## Results for films with (001) faces: electron affinity, ionisation energy and band gap

This entry records the electron affinity, ionisation energy and band gap of 9 films with (001) faces. The values came from PBEsol calculations run in GPAW.

| crystal | crystal structure | film | electron affinity (eV) | ionisation energy (eV) | band gap (eV) |
|---|---|---|---|---|---|
| Cs2KI3(001) | – | 10 Å, Cs at the surface | 1.01 | 4.79 | 3.79 |
| HfTiO4(001) | C2/m | 12.9 Å | 3.57 | 6.75 | 3.18 |
| TaAlO4(001) | P2/c | 7.3 Å | 3.70 | 6.68 | 2.98 |
| SrO(001) | – | 13 Å, Sr at the surface | 1.07 | 3.66 | 2.59 |
| InI(001) | Cmcm | 7.0 Å | 3.54 | 5.25 | 1.70 |
| YWN3(001) | C2/c | 5.8 Å | 3.66 | 5.31 | 1.65 |
| MgSn2O5(001) | Cmcm | 10.2 Å | 5.59 | 6.62 | 1.03 |
| PbS(001) | rock salt | 8.8 Å | 3.58 | 4.41 | 0.83 |
| CdS(001) | rock salt | 10.8 Å | 4.89 | 5.19 | 0.30 |

A larger band gap tended to go with a smaller electron affinity in this table. One case ran the other way: HfTiO4(001), with the larger band gap (3.18 eV against 2.59 eV for SrO(001)), had an electron affinity of 3.57 eV, larger than the 1.07 eV of SrO(001). Cs2KI3(001) came out with the largest band gap (3.79 eV), while CdS(001) had the smallest band gap (0.30 eV).